A computational survey of electron affinity, ionisation energy and minimum direct gap in films that contain sulfur

The table gives the electron affinity, ionisation energy and minimum direct gap of 12 films that contain sulfur, all of which I computed at the PBE level using CP2K. Before these calculations, I relaxed the crystal structures with a different method, r2SCAN.

```
crystal	crystal structure	film	electron affinity (eV)	ionisation energy (eV)	minimum direct gap (eV)
LaSO(110)	Cmce	5.4 Å	1.784	3.836	2.071
BaNa2S2(11-20)	P-3m1	11.4 Å	2.042	4.302	2.357
KYS2(11-20)	R-3m	8.1 Å	2.203	4.705	2.502
MgCdS2(11-20)	R-3m	11.4 Å	4.390	5.197	0.807
ZnPbSeS(10-10)	P6_3mc	3.4 Å	3.757	5.235	1.763
Hg5Te2S3(11-20)	R3m	6.6 Å	4.189	5.365	1.177
CdPbSeS(11-20)	P3m1	8.1 Å	3.923	5.374	1.505
Ag3PS4(100)	Pmn2_1	15.1 Å	3.989	5.602	1.614
AgGaS2(110)	I-42d	8.2 Å	4.215	6.007	1.871
PbSO3(010)	P2_1/m	5.3 Å	2.671	6.114	3.466
KCSN(010)	Pbcm	6.6 Å	1.748	6.119	4.371
BaCSNCl(010)	P2_1/m	4.6 Å	2.252	6.441	4.202
```

A larger electron affinity mostly goes along with a smaller minimum direct gap in this set. Compare AgGaS2(110) and CdPbSeS(11-20). The electron affinity of AgGaS2(110) is larger (4.215 eV against 3.923 eV), but its minimum direct gap is larger (1.871 eV against 1.505 eV), contrary to the tendency. Likewise, the electron affinity of PbSO3(010) (2.671 eV) is larger than that of LaSO(110) (1.784 eV), while the minimum direct gap of PbSO3(010) (3.466 eV) is larger than that of LaSO(110) (2.071 eV). KCSN(010) shows the largest minimum direct gap in the table, 4.371 eV, while MgCdS2(11-20) shows the smallest, 0.807 eV.